# Crystals that contain nickel: density of states near the Fermi level and net spin moment per atom

In this experiment 12 crystals that contain nickel were calculated with TPSS in VASP, and their density of states near the Fermi level and net spin moment per atom are set out below. Only the mean atomic mass is not a computed value. It is given by the formula of each crystal.

| crystal | DOS within 0.2 eV of the Fermi level (states/eV per atom) | mean atomic mass (u) | net moment per atom (μB) |
|---|---|---|---|
| NbCoNiIr (Pmmm) | 0.51 | 100.69 | 0.185 |
| FeNiP (P-62m) | 0.57 | 48.50 | 0.414 |
| MnNiP (P-62m) | 0.60 | 48.20 | 0.772 |
| FeNi (P4/mmm) | 0.60 | 57.27 | 1.633 |
| FeNiSb (P-62m) | 0.70 | 78.77 | 0.725 |
| Mn2CoNi (P4/mmm) | 0.71 | 56.88 | 2.234 |
| FeNi3 (Cu3Au type) | 0.73 | 57.98 | 1.197 |
| TiCoNiIr (Pmmm) | 0.75 | 89.43 | 0.284 |
| FeNiAs (P-62m) | 0.85 | 63.15 | 0.678 |
| FeCo2NiB2 (Fmm2) | 0.95 | 42.34 | 0.770 |
| NiAu (R-3m) | 1.23 | 127.83 | 0.224 |
| Ni3Pt (Cu3Au type) | 1.46 | 92.79 | 0.634 |

The largest net spin moment per atom belongs to Mn2CoNi (2.234 μB) and the smallest to NbCoNiIr (0.185 μB). Sorting the table by mean atomic mass shows the net spin moment per atom decreasing for the most part.

FeNi and FeCo2NiB2 do not fit the pattern. With 57.27 u, FeNi has a higher mean atomic mass than FeCo2NiB2 with 42.34 u, yet the net spin moment per atom of FeNi (1.633 μB) is larger than that of FeCo2NiB2 (0.770 μB). FeNiSb and FeNiP likewise depart from the tendency. With 78.77 u against 48.50 u, FeNiSb has the higher mean atomic mass, but its net spin moment per atom (0.725 μB) is larger than that of FeNiP (0.414 μB). Similar values of mean atomic mass need not imply similar values of net spin moment per atom: Mn2CoNi and FeNi3 have 56.88 u and 57.98 u, but 2.234 μB and 1.197 μB. Each step down the group gives a higher value of net spin moment per atom: FeNiP 0.414 μB, FeNiAs 0.678 μB, FeNiSb 0.725 μB.